Take 12 crystals that contain indium. Their mean nearest-neighbour distances were worked out with MACE-MPA-0 in MACE, and that is what the table shows. The mean atomic mass isn't a result of the calculations. It follows directly from the formula.

```
crystal             mean atomic mass (u)  mean nearest-neighbour distance (Å)
YSc3In2N6 (C2/m)                   44.79                               2.2891
AlInAs2 (P3m1)                     72.91                               2.5625
InB3N4 (P-43m)                     25.41                               1.7164
In4BiSb3 (P-43m)                  129.19                               2.8751
AlGa6InN8 (P1)                     42.01                               1.9509
Al3InO6 (Cm)                       29.18                               1.8537
Al7InAs8 (P-3m1)                   56.44                               2.6407
Sc2GaInN4 (Pmm2)                   41.31                               2.2054
Cr4InAgSe8 (F-43m)                 75.89                               2.5563
YIn3O6 (R3)                        52.94                               2.1679
Al2GaIn2As5 (R3m)                  72.79                               2.5251
In2Ni3Cu (P-6m2)                   78.21                               2.5285
```

Of all the crystals here, the mean nearest-neighbour distance is largest for In4BiSb3 (2.8751 Å) and smallest for InB3N4 (1.7164 Å). There is a tendency here: where the mean nearest-neighbour distance is larger, the mean atomic mass is usually higher too. An exception is Al7InAs8: its mean nearest-neighbour distance is larger than that of In2Ni3Cu (2.6407 Å against 2.5285 Å), yet its mean atomic mass is lower (56.44 u against 78.21 u).